**Computed effective hole mass and band gap of crystals that contain oxygen**

Here we have 9 crystals that contain oxygen, and for each of them the effective hole mass and band gap as calculated with LAK. The calculations were run in VASP. The geometry of each crystal comes from an earlier relaxation with HSE06.

| crystal | hole mass (mₑ) | band gap (eV) |
|---|---|---|
| AlCdNO (Pmc2_1) | 1.116 | 1.418 |
| Cd4SiSnO8 (P2/m) | 5.859 | 1.466 |
| HfCd4SiO8 (P2/m) | 2.670 | 1.940 |
| AlHgNO (Pmma) | 1.244 | 2.369 |
| Nb2O5 (C2/m) | 1.944 | 2.921 |
| MgAlNO (Pmc2_1) | 1.514 | 3.830 |
| Ta2O5 (C2/m) | 1.325 | 3.947 |
| Si2N2O (Cmc2_1) | 2.361 | 5.591 |
| SiO2 (I-42d) | 2.681 | 6.013 |

Knowing the effective hole mass of a crystal in this table tells us little about its band gap. The mean effective hole mass is 3.393 mₑ for the 4 crystals that contain silicon and 1.429 mₑ for all the others.

With effective hole masses of 2.670 mₑ and 2.681 mₑ, HfCd4SiO8 and SiO2 are nearly level, whereas their band gaps of 1.940 eV and 6.013 eV are not. The largest effective hole mass in the table belongs to Cd4SiSnO8, at 5.859 mₑ, and the smallest to AlCdNO, at 1.116 mₑ.